### Calculated density of states near the Fermi level and defect formation energy of point defects in crystals that contain oxygen

The table lists density of states near the Fermi level and defect formation energy for 8 point defects in crystals that contain oxygen, all calculated with PBEsol in GPAW.

```
crystal     crystal structure                                     defect  DOS within 0.4 eV of the Fermi level (states/eV per atom)  defect formation energy (eV)
Ba3CaRu2O9              P-3m1               Ru vacancy, cell of 29 atoms                                                      0.631                           7.8
HfWO5                      Pm  O vacancy (site 3 of 5), cell of 27 atoms                                                      0.169                           4.6
TiIr2WO8                 Cmm2  O vacancy (site 2 of 4), cell of 23 atoms                                                      0.170                           3.8
VO2                  P4_2/mnm           N interstitial, cell of 25 atoms                                                      0.498                           3.7
MnIn2FeO6               P-6m2               In vacancy, cell of 29 atoms                                                      0.254                           3.6
CuO                  P4_2/mmc           N interstitial, cell of 33 atoms                                                      0.509                           2.7
RuBiO3                    R3c        Ru-on-Bi antisite, cell of 30 atoms                                                      0.572                           2.1
ZrTiNO                    R3m        Ti-on-Zr antisite, cell of 28 atoms                                                      0.413                           0.1
```

In this table the density of states near the Fermi level and the defect formation energy show no clear relation. Looking at the defect formation energy alone, the range runs from 0.1 eV for the Ti-on-Zr antisite in ZrTiNO to 7.8 eV for the Ru vacancy in Ba3CaRu2O9. The defects are neutral, and their energies are for atoms exchanged with the pure elements.